Table of lattice parameter c and mean nearest-neighbour distance for crystals of space group P6_322 that contain nitrogen

The table lists the lattice parameter c and mean nearest-neighbour distance of 11 crystals of space group P6_322 that contain nitrogen, calculated with PBEsol in VASP 6.6.1.

```
crystal   c (Å)  mean nearest-neighbour distance (Å)
Hf3CN2   5.4227                               2.2680
Mo3N     4.7209                               2.0648
W3N      4.7193                               2.0846
Nb3CN2   5.4445                               2.2002
Fe3N     4.2636                               1.8772
Nb3C2N   5.3698                               2.2113
Ni3N     4.2428                               1.8589
Pt3N     4.6223                               2.1143
Zr3N     5.2222                               2.2460
Co3N     4.2751                               1.8475
Ti3N     4.7961                               2.0534
```

Looking at the lattice parameter c column, the largest value belongs to Nb3CN2 (5.4445 Å) and the smallest to Ni3N (4.2428 Å). A larger mean nearest-neighbour distance mostly goes with a larger lattice parameter c in this table. Compare Pt3N with Ti3N. The mean nearest-neighbour distance of Pt3N is larger (2.1143 Å against 2.0534 Å), while its lattice parameter c is smaller (4.6223 Å against 4.7961 Å). Compare Zr3N and Nb3CN2 as well. The mean nearest-neighbour distance of Zr3N (2.2460 Å) is larger than that of Nb3CN2 (2.2002 Å), while the lattice parameter c of Zr3N is smaller, with 5.2222 Å against 5.4445 Å. Averaged over the 3 crystals that contain carbon, the lattice parameter c is 5.4123 Å, compared with 4.6078 Å for the rest.